### Sheets that contain antimony and their electron affinity, minimum direct gap and layer spacing

The table below lists the electron affinity, minimum direct gap and layer spacing of 7 sheets that contain antimony, all calculated with rVV10 in the unnamed code.

```
crystal                     form  electron affinity (eV)  minimum direct gap (eV)  layer spacing (Å)
SbS2                    4 layers                     4.0                      1.0             5.2306
SbSe2                   4 layers                     4.3                      0.8             4.9816
SiSbTe3                 4 layers                     4.4                      0.5             7.0884
Sb2Se3                  2 layers                     4.5                      0.8             6.2089
Bi4Sb2Te9               2 layers                     4.7                      0.5            10.3781
Bi4Sb2Te8S              2 layers                     4.8                      0.5            10.3266
BiSbTeSe2   parallel, Se over Bi                     5.0                      0.6            10.1748
```

If we compare the layer spacing with the electron affinity, we find that the two rise together for the most part. One exception is Bi4Sb2Te9 compared with BiSbTeSe2. Although the layer spacing of Bi4Sb2Te9 is larger, at 10.3781 Å against 10.1748 Å, its electron affinity of 4.7 eV is smaller than the 5.0 eV of BiSbTeSe2.